Below are the change in volume per atom and distance to the site's neighbours of 8 point defects in crystals that contain sulfur. Every value was computed with GFN1-xTB using tblite.

\begin{tabular}{lrrrr}
\hline
crystal & crystal structure & defect & change in volume (\%) & mean distance to neighbours (Å) \\
\hline
WMo3S8 & Cm & 12.5\% Cl & 4.9 & 2.8036 \\
ReW3S8 & Pmm2 & 6.25\% Cl & 1.8 & 2.7070 \\
Mo6SnS8 & R-3 & Cl-doped, cell of 30 atoms & 1.0 & 2.6631 \\
WSeS & P-6m2 & 8.33\% Cl & -0.1 & 2.6576 \\
WMoSe3S & P3m1 & P-doped, −2\% biaxial strain in the (0001) plane, cell of 24 atoms & -1.9 & 2.4598 \\
WS2 & P6\_3/mmc & P-doped, +2\% biaxial strain in the (0001) plane, cell of 24 atoms & -1.6 & 2.4535 \\
MoS2 & P6\_3/mmc & W-doped, +1.5\% biaxial strain in the (0001) plane, cell of 24 atoms & -0.2 & 2.4077 \\
PtS & P4\_2/mmc & 2.78\% As, −0.75\% biaxial strain in the (001) plane & 0.2 & 2.3702 \\
\hline
\end{tabular}

The distance to the site's neighbours ranges from 2.3702 Å for PtS with 2.78% As up to 2.8036 Å for WMo3S8 with 12.5% Cl. A larger distance to the site's neighbours tends to go with a larger change in volume per atom, although not in every case. Comparing P-doped WMoSe3S and PtS with 2.78% As shows an exception. The distance to the site's neighbours is larger for P-doped WMoSe3S (2.4598 Å) than for PtS with 2.78% As (2.3702 Å). The change in volume per atom, however, is smaller for P-doped WMoSe3S (−1.9 %) than for PtS with 2.78% As (0.2 %). The 5 crystals that contain tungsten have a mean distance to the site's neighbours of 2.6163 Å, compared with 2.4803 Å for the rest.